Calculations with PBEsol in Quantum ESPRESSO supplied the minimum optical phonon frequency and lattice parameter c shown for the 8 crystals of the NiAs type that contain sulfur in this table.

```
crystal  min. optical phonon at Γ (cm⁻¹)  c (Å)
BaS                                   49   7.70
NbS                                  155   6.60
TiS                                  255   6.41
CdS                                   60   6.38
MgS                                  174   6.13
PdS                                   88   5.66
BeS                                 −171   5.21
NiS                                   96   5.08
```

No crystal here exceeds BaS in lattice parameter c, and none falls below NiS, whose value of 5.08 Å compares with 7.70 Å for BaS. No consistent pattern links the lattice parameter c to the minimum optical phonon frequency among these crystals. Where the table gives a negative phonon frequency, that frequency is in fact imaginary, so the crystal is not stable in the structure shown.